### Calculated change in volume per atom and distance to the site's neighbours of nickel-doped crystals

This table gives calculated change in volume per atom and distance to the site's neighbours for 13 nickel-doped crystals. The calculations used PBE and were run in the unnamed code.

```
crystal     crystal structure                                                             defect  change in volume (%)  mean distance to neighbours (Å)
Cd2AgCCl                 P4mm                                         Ni-doped, cell of 30 atoms                  -1.1                           1.8980
BaTiO3               P6_3/mmc                                         Ni-doped, cell of 30 atoms                  -1.6                           1.9618
MgZn2O3                Cmc2_1                                         Ni-doped, cell of 24 atoms                  -0.3                           1.9953
NaLiTaNbO6                 R3                                         Ni-doped, cell of 40 atoms                   0.1                           2.2004
TaCo2             cubic Laves                                         Ni-doped, cell of 24 atoms                   0.1                           2.3851
KFeTe2                   C2/c  Ni-doped, +3% biaxial strain in the (010) plane, cell of 32 atoms                  -1.0                           2.5187
Co3IrSi4                   R3                                         Ni-doped, cell of 32 atoms                  -1.3                           2.5601
AlRh                CsCl type                                         Ni-doped, cell of 32 atoms                  -0.5                           2.5689
ZrTi3Si4               Cmc2_1                                         Ni-doped, cell of 32 atoms                   0.0                           2.5809
PtSi                     Pnma                                         Ni-doped, cell of 32 atoms                  -1.2                           2.6185
LiZnFe2As2               P4mm                                         Ni-doped, cell of 24 atoms                  -1.8                           2.6714
RuSi                    P2_13                                         Ni-doped, cell of 64 atoms                  -0.4                           2.6747
ZrSi2                    Fddd                                         Ni-doped, cell of 36 atoms                   0.0                           2.9500
```

- Of all entries, Ni-doped ZrSi2 has the largest distance to the site's neighbours (2.9500 Å) and Ni-doped Cd2AgCCl the smallest distance to the site's neighbours (1.8980 Å).
- Sorting by change in volume per atom leaves the distance to the site's neighbours scattered without a visible pattern.
- Averaged over the 3 crystals that contain oxygen, the distance to the site's neighbours is 2.0525 Å. For the others it is 2.5426 Å.